The change in volume per atom, distance to the site's neighbours and substitution energy of some zinc-doped crystals that contain oxygen

The table gives calculated values for 11 zinc-doped crystals that contain oxygen. It shows the change in volume per atom, distance to the site's neighbours and substitution energy. We used PET-MAD-S 1.6 in UPET for all of them.

| crystal | crystal structure | defect | change in volume (%) | mean distance to neighbours (Å) | substitution energy (eV) |
|---|---|---|---|---|---|
| GaBiTeO6 | P312 | Zn-doped, cell of 54 atoms | 0.00 | 2.07 | 2.2 |
| LiCuO | I4/mmm | Zn-doped, cell of 36 atoms | 1.39 | 2.03 | 2.2 |
| Na3InO2 | Pmmm | Zn-doped, cell of 24 atoms | -0.21 | 1.77 | -0.8 |
| AlGaCO | P3m1 | Zn-doped, cell of 36 atoms | -0.11 | 2.21 | 0.6 |
| InAgO2 | R-3m | Zn-doped, cell of 28 atoms | -0.18 | 1.84 | -0.7 |
| LiNb3O8 | Cmcm | Zn-doped, cell of 48 atoms | 0.18 | 1.86 | 1.8 |
| Cd5HgO6 | C2/m | Zn-doped, cell of 36 atoms | -1.29 | 2.22 | -0.1 |
| IrO2 | rutile | Zn-doped, cell of 24 atoms | 0.06 | 2.03 | -0.4 |
| Ba2AlSbO6 | Fm-3m | Zn-doped, cell of 40 atoms | 1.80 | 2.07 | 4.8 |
| NaLiAl2O4 | Pc | Zn-doped, cell of 32 atoms | 0.47 | 2.08 | 3.4 |
| GaInCu2O4 | P-3m1 | Zn-doped, cell of 32 atoms | 0.79 | 2.14 | 1.1 |

In the table, the substitution energy ranges from -0.8 eV for Zn-doped Na3InO2 to 4.8 eV for Zn-doped Ba2AlSbO6. So Zn-doped Ba2AlSbO6 has the highest substitution energy and Zn-doped Na3InO2 the lowest substitution energy. There is a trend in the table. Crystals with a larger change in volume per atom tend to have a higher substitution energy. Zn-doped GaInCu2O4 and Zn-doped GaBiTeO6 go against this trend. The change in volume per atom of Zn-doped GaInCu2O4 is larger (0.79 % against 0.00 %). But its substitution energy is lower (1.1 eV against 2.2 eV). We split the table into two groups. The 3 crystals that contain aluminium have a mean substitution energy of 2.9 eV. The others average 0.7 eV. Each defect is neutral. Its energy is for atoms taken from or given to the pure elements.